Calculations with PBE in GPAW 26.7.0 gave density of states near the Fermi level, outward shift of the neighbours, defect formation energy and maximum shift of a host atom for 11 point defects in crystals that contain carbon. The results are listed below.

| crystal | crystal structure | defect | DOS within 0.4 eV of the Fermi level (states/eV per atom) | mean outward shift of neighbours (Å) | defect formation energy (eV) | max. shift of a host atom (Å) |
|---|---|---|---|---|---|---|
| TiNb3Al2C2 | P3m1 | Al vacancy (next to 6 Al and 6 Nb), cell of 31 atoms | 0.452 | -0.01 | 3.2 | 0.078 |
| TaC | P6_3mc | Ta vacancy (site 2 of 2), cell of 31 atoms | 0.383 | 0.22 | 3.9 | 0.665 |
| VWSi2C4 | P3m1 | Si vacancy (site 2 of 2), cell of 31 atoms | 0.331 | 0.23 | 3.8 | 0.471 |
| Ca2Si3C | R32 | Ca vacancy (next to 4 C, 6 Ca and 10 Si), cell of 23 atoms | 0.303 | -0.03 | 1.3 | 0.192 |
| TiNbC2 | R-3m | Nb vacancy, cell of 27 atoms | 0.281 | 0.06 | 6.2 | 0.067 |
| HfNbC2 | Pmmn | Nb vacancy, cell of 31 atoms | 0.266 | 0.08 | 6.2 | 0.108 |
| Si4Ge2SnC3 | Cm | Si vacancy (site 2 of 4), cell of 29 atoms | 0.194 | -0.02 | -0.4 | 2.758 |
| SiGe2C | P3m1 | Si-on-Ge antisite (next to 3 C and 1 Si), cell of 36 atoms | 0.161 | -0.10 | -0.4 | 0.106 |
| Si3Ge3C2 | P3m1 | Si-on-Ge antisite (next to 1 Ge and 3 Si), cell of 32 atoms | 0.141 | -0.04 | -0.3 | 0.038 |
| SnGeSiC | P3m1 | Si-on-Ge antisite, cell of 36 atoms | 0.086 | -0.03 | -0.1 | 0.034 |
| Si4Ge3C | P-43m | Si-on-C antisite, cell of 32 atoms | 0.058 | 0.36 | -1.7 | 0.356 |

The density of states near the Fermi level is highest for the Al vacancy in TiNb3Al2C2 (0.452 states/eV per atom) and lowest for the Si-on-C antisite in Si4Ge3C (0.058 states/eV per atom). A higher defect formation energy mostly goes with a higher density of states near the Fermi level. The Nb vacancy in TiNbC2 does not follow this. Its defect formation energy is higher than that of the Al vacancy in TiNb3Al2C2, 6.2 eV against 3.2 eV. Yet its density of states near the Fermi level is lower: 0.281 states/eV per atom against 0.452 states/eV per atom. 5 crystals contain germanium. Their mean density of states near the Fermi level is 0.128 states/eV per atom. For the others it is 0.336 states/eV per atom. Defect energies are given for neutral defects. Atoms are exchanged with the pure elements.